Listed below are 9 crystals that contain molybdenum with their minimum direct gaps. The values were calculated in Quantum ESPRESSO 7.5 at the PBE level. Before these calculations, all structures had been relaxed with rev-vdW-DF2. The mean atomic mass in the table was not a result of the calculations but followed from the formula.

```
crystal             minimum direct gap (eV)  mean atomic mass (u)
WMo3Te8 (Imm2)                          0.9                124.37
W2Mo2Te5Se3 (P3m1)                      0.8                119.54
WMo3Te6Se2 (P3m1)                       0.3                116.27
WMo3Te3Se5 (P3m1)                       0.6                104.11
Mo4Te5SeS2 (Pm)                         0.8                 97.07
WMoSe3S (P3m1)                          1.4                 91.46
MoSe2 (P6_3/mmc)                        1.4                 84.63
MoO3 (Pnma)                             2.6                 35.99
CrMoO6 (P2_1/m)                         1.7                 30.49
```

In most cases, a higher mean atomic mass went with a smaller minimum direct gap. One counterexample was WMo3Te8, whose mean atomic mass of 124.37 u was higher than that of WMo3Te3Se5, at 104.11 u. Its minimum direct gap, 0.9 eV, was nevertheless larger than the 0.6 eV found for WMo3Te3Se5. The minimum direct gap ranged from 0.3 eV for WMo3Te6Se2 to 2.6 eV for MoO3.